## Table of minimum direct gap, effective electron mass and formation energy: crystals that contain tin

The table gives minimum direct gap, effective electron mass and formation energy for 7 crystals that contain tin, calculated with PBE in GPAW 26.7.0. Unlike the other columns, mean atomic mass follows from the formula alone.

| crystal | minimum direct gap (eV) | mean atomic mass (u) | electron mass (mₑ) | formation energy (eV/atom) |
|---|---|---|---|---|
| ZrSn2Pb3O9 (Pmm2) | 1.8 | 73 | 0.380 | -1.7321 |
| Na2Sn2O3 (R-3m) | 1.5 | 47 | 0.308 | -1.3465 |
| Si2SnC3 (I-4m2) | 1.7 | 35 | 0.302 | 0.1835 |
| BaCaSn2O6 (P4mm) | 1.0 | 51 | 0.170 | -2.1202 |
| ZrSnO3 (P4mm) | 2.2 | 52 | 0.348 | -2.4229 |
| ZnCdSn2O6 (Cm) | 1.1 | 51 | 0.218 | -1.4125 |
| Hf3SnO8 (Pmm2) | 2.7 | 65 | 0.455 | -2.9263 |

Of the crystals listed, Hf3SnO8 has the largest effective electron mass (0.455 mₑ). The smallest belongs to BaCaSn2O6 (0.170 mₑ). A larger effective electron mass tends to go with a larger minimum direct gap, though not in every case. ZrSn2Pb3O9 goes against this. Its effective electron mass is larger than that of ZrSnO3 (0.380 mₑ against 0.348 mₑ), yet its minimum direct gap is smaller (1.8 eV against 2.2 eV).